For 12 films with (111) faces, we calculated the minimum direct gap and surface energy with r2SCAN in GPAW, and the results are gathered in the table below.

| crystal | crystal structure | film | minimum direct gap (eV) | surface energy (J/m²) |
|---|---|---|---|---|
| Cu2O(111) | Pn-3m | 9.8 Å | 0.7 | 1.0 |
| Mg3P2(111) | Pn-3m | 13.8 Å | 1.7 | 0.5 |
| CaF2(111) | fluorite | 18.8 Å | 7.8 | 0.5 |
| CdF2(111) | fluorite | 12.5 Å | 4.1 | 0.5 |
| SrF2(111) | fluorite | 9.9 Å | 7.3 | 0.4 |
| Na2PtH6(111) | Fm-3m | 12.5 Å | 4.3 | 0.2 |
| K2S(111) | antifluorite | 8.5 Å | 2.6 | 0.2 |
| CaCl2(111) | fluorite | 7.6 Å | 5.9 | 0.2 |
| Cs2SeBr6(111) | Fm-3m | 18.5 Å | 2.2 | 0.1 |
| Rb2SnCl6(111) | Fm-3m | 5.8 Å | 3.5 | 0.1 |
| Cs2SnBr6(111) | Fm-3m | 6.2 Å | 2.3 | 0.1 |
| Rb2SnBr6(111) | Fm-3m | 12.3 Å | 1.9 | 0.1 |

For this set of crystals, the surface energy and the minimum direct gap vary without any clear link between them.